### Properties of crystals of three elements: elastic constant C11, elastic constant C13 and elastic constant C44

For 8 crystals of three elements, the elastic constant C11, elastic constant C13 and elastic constant C44 were computed with MACE-MPA-0 using MACE 0.3.16, and the results are given in the table.

| crystal | C11 (GPa) | C13 (GPa) | C44 (GPa) |
|---|---|---|---|
| CaMg4Sc (P-6m2) | 68.1 | 20.2 | 15.7 |
| MgHfN2 (P3m1) | 331.7 | 70.9 | 29.7 |
| Hf2VNi (P4/mmm) | 190.7 | 78.5 | 44.6 |
| LaGdSi4 (I-4m2) | 112.5 | 65.6 | 47.4 |
| Ti4Ag3Ir (P4/mmm) | 109.0 | 96.0 | 49.5 |
| TaVB2 (P-6m2) | 202.8 | 70.1 | 54.1 |
| Co4AgPd3 (R-3m) | 280.7 | 90.2 | 65.4 |
| Fe2Co3Ni3 (P-4m2) | 241.5 | 151.5 | 129.3 |

- Among these crystals, Fe2Co3Ni3 shows the highest elastic constant C44 (129.3 GPa), while CaMg4Sc shows the lowest (15.7 GPa).
- A higher elastic constant C13 tends to go with a higher elastic constant C44, although the relation is not strict.
- Compared with LaGdSi4, MgHfN2 has a higher elastic constant C13 (70.9 GPa versus 65.6 GPa) but a lower elastic constant C44 (29.7 GPa versus 47.4 GPa), contrary to the general pattern.